### Calculated surface energy, mean nearest-neighbour distance, band gap and electron affinity of films that contain arsenic

Below are 17 films that contain arsenic with their surface energy, mean nearest-neighbour distance, band gap and electron affinity. All values come from PBEsol calculations run in VASP 6.6.1.

```
crystal             crystal structure    film  surface energy (J/m²)  mean nearest-neighbour distance (Å)  band gap (eV)  electron affinity (eV)
Sr3As4(010)                      Fdd2   4.4 Å                  0.551                               2.7550            1.1                   2.387
Ca2Si2As3Br3(010)                  Cm   4.1 Å                  0.267                               2.4399            1.6                   3.475
LaZnAgAs2(11-20)                 P3m1   6.4 Å                  0.835                               2.5894            0.4                   3.542
Ga3As2N(100)                     Imm2   3.7 Å                  0.502                               2.0413            1.9                   3.611
Ga3AsP2(100)                    I-4m2   3.9 Å                  0.644                               2.3039            1.7                   3.623
AlIn4As5(100)                   I-4m2   4.3 Å                  0.497                               2.5408            1.4                   3.701
Al3SbAs2(11-20)                  P3m1   4.1 Å                  0.579                               2.4438            1.7                   3.787
AlIn2SbAs2(010)                  Imm2   8.7 Å                  0.570                               2.5944            0.7                   4.033
Ga3SbAs2(010)                    Imm2  18.6 Å                  0.692                               2.4820            0.5                   4.055
GaInAsP(010)                       Pm  14.2 Å                  0.635                               2.4183            0.9                   4.087
Ga5Sb4As(100)                     I-4   9.5 Å                  0.716                               2.6109            0.8                   4.123
Al3Ga2Sb4As(11-20)                R3m   8.6 Å                  0.586                               2.5893            0.7                   4.173
AlGaAsP(010)                   Pmc2_1  20.4 Å                  0.619                               2.3798            0.9                   4.230
Al2GaAs2P(010)                   Imm2  11.9 Å                  0.842                               2.3907            1.0                   4.302
AlBSbAs(11-20)                    R3m   7.7 Å                  0.841                               2.1940            0.5                   4.443
AlIn4AsP4(11-20)                  R3m   6.2 Å                  0.712                               2.4840            0.5                   4.729
AlB3As2P2(010)                     Cm   8.5 Å                  1.022                               2.0316            0.4                   4.806
```

There is a general tendency for the surface energy to be lower in crystals where the band gap is larger. An exception appears with Ga3AsP2(100), whose band gap of 1.7 eV exceeds that of AlIn2SbAs2(010) (0.7 eV). Its surface energy, 0.644 J/m², is nevertheless higher than that of AlIn2SbAs2(010), 0.570 J/m².